**Band gap and ionisation energy of sheets that contain selenium**

Calculated band gap and ionisation energy for 13 sheets that contain selenium follow. Method: LDA, program: PySCF 2.15.1. Geometry came from a prior PBEsol relaxation.

| crystal | band gap (eV) | ionisation energy (eV) |
|---|---|---|
| Ge8Te4Se3S | 0.542 | 4.332 |
| Sn4TeSe3 | 0.582 | 4.359 |
| Sn2SeS | 0.957 | 4.630 |
| Pb4Se3S | 1.127 | 4.689 |
| Pb4SeS3 | 1.390 | 4.710 |
| PbSe | 1.069 | 4.719 |
| GeSnBi4Se8 | 0.432 | 5.496 |
| BiSb3Se6 | 0.532 | 5.572 |
| SrBiSe2F | 0.643 | 5.671 |
| PtSnSe4 | 0.867 | 5.682 |
| ZrHfSe4 | 0.332 | 5.707 |
| PtSe2 | 1.423 | 5.724 |
| Bi3Sb3Te2Se3S4 | 0.665 | 5.825 |

The highest ionisation energy in the table belongs to Bi3Sb3Te2Se3S4 (5.825 eV), the lowest to Ge8Te4Se3S (4.332 eV). In this set, ionisation energy does not follow band gap in any clear way. Averaged over the 4 crystals that contain bismuth, ionisation energy is 5.641 eV. Over the remaining crystals it is 4.950 eV.